For each of 8 films that contain titanium, the workflow calculated the band gap, ionisation energy and electron affinity with PBEsol+U, using SIESTA. The results are collected in the following table. Before these calculations, the crystal structures had been relaxed with a different method, PBEsol.

| crystal | crystal structure | film | band gap (eV) | ionisation energy (eV) | electron affinity (eV) |
|---|---|---|---|---|---|
| HfTiO4(100) | Pmn2_1 | 7.8 Å | 4.168 | 7.3 | 3.1 |
| TiSnO4(100) | Pmn2_1 | 4.6 Å | 1.659 | 5.9 | 4.2 |
| BaSrTiSnO6(100) | I-4 | 11.3 Å | 2.448 | 5.9 | 3.5 |
| TiO2(001) | Pnma | 18.1 Å | 3.062 | 6.2 | 3.1 |
| TiGe2O6(001) | C2 | 11.6 Å | 3.442 | 8.3 | 4.8 |
| TiSiO4(100) | Cmmm | 9.4 Å | 1.113 | 7.6 | 6.5 |
| ZrTiO4(010) | P2/c | 10.2 Å | 3.393 | 7.8 | 4.4 |
| MgTi2O5(001) | Cmcm | 10.0 Å | 2.746 | 5.8 | 3.1 |

As a broad tendency, the crystals with a higher ionisation energy are also the ones with a larger electron affinity, though not in every case. The comparison between HfTiO4(100) and TiSnO4(100) departs from this pattern, since HfTiO4(100) has the higher ionisation energy, 7.3 eV against 5.9 eV, while its electron affinity is smaller, 3.1 eV against 4.2 eV.